## Computed values of gap between filled and empty levels, outward shift of the neighbours and maximum shift of a host atom for point defects in crystals that contain tellurium

Calculations with PBEsol in VASP 6.6.1 were carried out for 19 point defects in crystals that contain tellurium, and the resulting gap between filled and empty levels, outward shift of the neighbours and maximum shift of a host atom are tabulated below.

| crystal | crystal structure | defect | gap between filled and empty levels (eV) | mean outward shift of neighbours (Å) | max. shift of a host atom (Å) |
|---|---|---|---|---|---|
| Cd2HgTeS2 | P3m1 | Cd vacancy (next to 1 S and 3 Te), cell of 23 atoms | 0.00 | −0.364 | 0.4 |
| CaTe | rock salt | Ca vacancy, cell of 31 atoms | 0.00 | 0.022 | 0.0 |
| GeTe | R3m | Ge vacancy, −1.5% biaxial strain in the (0001) plane, cell of 31 atoms | 0.00 | −0.011 | 0.1 |
| Hg2TeSe | R3m | Hg vacancy (next to 3 Se and 1 Te), cell of 27 atoms | 0.00 | −0.166 | 0.3 |
| InTe | – | In vacancy, sheet, cell of 35 atoms | 0.00 | −0.772 | 1.3 |
| PbTe | rock salt | Pb-on-Te antisite, cell of 32 atoms | 0.00 | 0.013 | 0.0 |
| CdHgTeSe | Pmm2 | Te-on-Hg antisite, cell of 32 atoms | 0.00 | 0.080 | 0.5 |
| Pb4TeSe3 | Pm-3m | Te vacancy, cell of 31 atoms | 0.00 | −0.164 | 0.2 |
| Zn4CdTe5 | R3m | Zn vacancy (site 3 of 4), cell of 29 atoms | 0.00 | −0.166 | 0.2 |
| HgCdTe2 | P3m1 | Te vacancy (next to 3 Cd and 1 Hg), cell of 35 atoms | 0.22 | −0.648 | 3.8 |
| BaTe2 | I4/mcm | Te vacancy, cell of 23 atoms | 0.33 | −1.343 | 1.3 |
| ZnHgTeSe | P3m1 | Se vacancy, cell of 35 atoms | 0.35 | −0.371 | 0.7 |
| ZrHfTeO3 | – | O vacancy (site 3 of 3), sheet, cell of 23 atoms | 0.37 | 0.002 | 0.0 |
| ZnCdTe2 | R3m | Cd-on-Te antisite (next to 3 Cd and 1 Zn), −3% biaxial strain in the (0001) plane, cell of 28 atoms | 0.41 | −0.196 | 0.7 |
| Sb2TeSe2 | – | Se vacancy, sheet, cell of 34 atoms | 0.41 | −0.087 | 0.1 |
| BiSb3Te3Se3 | – | Se-on-Te antisite (site 3 of 3), sheet, cell of 20 atoms | 0.45 | −0.028 | 0.0 |
| Na2Li2TeSe | R3m | Te vacancy, cell of 23 atoms | 0.52 | −0.068 | 0.6 |
| Li3NbTe2S2 | Cmm2 | S-on-Te antisite, cell of 32 atoms | 1.18 | −0.297 | 0.4 |
| WTeSe | – | Se-on-Te antisite, sheet, cell of 36 atoms | 1.32 | −0.018 | 0.1 |

A tendency can be seen in the table: where the outward shift of the neighbours is larger, the maximum shift of a host atom is usually smaller. If the Te-on-Hg antisite in CdHgTeSe is compared with the Se vacancy in Sb2TeSe2, the tendency is seen to be reversed. The outward shift of the neighbours of the Te-on-Hg antisite in CdHgTeSe (0.080 Å) is larger than that of the Se vacancy in Sb2TeSe2 (−0.087 Å), whereas its maximum shift of a host atom (0.5 Å) is larger than that of the Se vacancy in Sb2TeSe2 (0.1 Å). At one end of the range lies the Te-on-Hg antisite in CdHgTeSe, whose outward shift of the neighbours of 0.080 Å is the largest in the table. At the other end lies the Te vacancy in BaTe2, with −1.343 Å.